Each row gives the calculated longitudinal speed of sound and elastic constant C11 for one of 19 crystals that contain calcium. The calculations used PET-OMat-S, run in UPET 0.3.1.

```
crystal,structure,longitudinal speed of sound (km/s),C11 (GPa)
CaB6,Pm-3m,9.9,402.8
CaMg2N2,P-3m1,8.2,208.3
Ca2NiMoO6,Fm-3m,7.1,242.5
BaCaMn2O6,Fm-3m,6.5,208.2
Ca2CoWO6,Fm-3m,6.5,246.7
Ca3SeC,Pm-3m,6.0,123.4
Ca3SeS2,P-6m2,5.7,94.4
CaZn2Pd3,P6/mmm,4.5,138.6
CaGa2,cubic Laves,4.4,89.7
Ca3AsBr3,Pm-3m,4.4,80.1
CaIr2,cubic Laves,4.4,230.9
Ca2Sn,antifluorite,4.4,63.4
CaTiGa4,P6/mmm,4.4,103.6
CaRu4Sb12,Im-3,4.2,155.5
Ca3Ag3Sb2P,P-6,4.1,87.3
SrCaTe2,P4/mmm,3.8,62.9
CaAs2C,R-3m,3.5,30.5
Na3CaYTe4,P-43m,3.2,34.5
CaTl,CsCl type,2.5,30.7
```

The longitudinal speed of sound and the elastic constant C11 broadly increase together across the table. An exception is Ca3SeC. With a higher longitudinal speed of sound than CaIr2 (6.0 km/s and 4.4 km/s), it has the lower elastic constant C11 (123.4 GPa and 230.9 GPa). The 3 crystals that contain oxygen have a mean elastic constant C11 of 232.5 GPa, against 121.0 GPa for the others. The elastic constant C11 ranges from 30.5 GPa for CaAs2C to 402.8 GPa for CaB6.